### Table of mean nearest-neighbour distance and formation energy for crystals that contain gallium

This entry covers 9 crystals that contain gallium. Their mean nearest-neighbour distance and formation energy come from PET-OMAD-S calculations run in UPET.

```
crystal,structure,mean nearest-neighbour distance (Å),formation energy (eV/atom)
Y2ScGaN4,R3m,2.286,-1.43
ScGaInN3,Cm,2.027,-0.75
Al2Ga2Se5S,Cm,2.404,-0.65
GaCuSeS,P-4,2.312,-0.53
Al3GaAs3P,Pmm2,2.413,-0.42
Ga2Cd3Pt3,Pmm2,2.740,-0.20
GaInSbAs,Ima2,2.577,-0.14
GaIr2Pb,P-6m2,2.613,0.13
GaIn4B3Sb8,P3m1,2.469,0.30
```

The formation energy mostly rises along with the mean nearest-neighbour distance. It does not hold for Ga2Cd3Pt3 and GaIn4B3Sb8. Here the crystal with the larger mean nearest-neighbour distance, Ga2Cd3Pt3 (2.740 Å against 2.469 Å), is also the one whose formation energy is lower (-0.20 eV/atom against 0.30 eV/atom). With a mean nearest-neighbour distance of 2.286 Å, Y2ScGaN4 is very close to GaCuSeS at 2.312 Å. In formation energy, however, the two are well apart, at -1.43 eV/atom and -0.53 eV/atom.